Calculated Debye temperature and minimum optical phonon frequency of crystals that contain copper

The table lists the Debye temperature and minimum optical phonon frequency of 9 crystals that contain copper, all calculated with PET-MAD-S 1.6 in UPET 0.3.1.

| crystal | structure | elastic Debye temperature (K) | min. optical phonon at Γ (cm⁻¹) |
|---|---|---|---|
| InCu2Au | P-3m1 | 197.49 | 66 |
| Cu2GeSe2S | Imm2 | 277.06 | 60 |
| CuSnPF | P4/mmm | 322.92 | 44 |
| Ta4Cu3 | P6/mmm | 362.46 | 110 |
| Al2CuRh | C2/m | 388.16 | 143 |
| AlCuRu2 | Heusler | 424.80 | 139 |
| HfCu2WO6 | R-3 | 430.80 | 87 |
| ZrCu2WO6 | R-3 | 451.96 | 85 |
| GaCo2CuO4 | C2/m | 569.11 | -51 |

For these crystals, knowing the Debye temperature says little about the minimum optical phonon frequency. For reading the table: a negative phonon frequency represents an imaginary one. The presence of such a frequency means the structure is not stable in this form.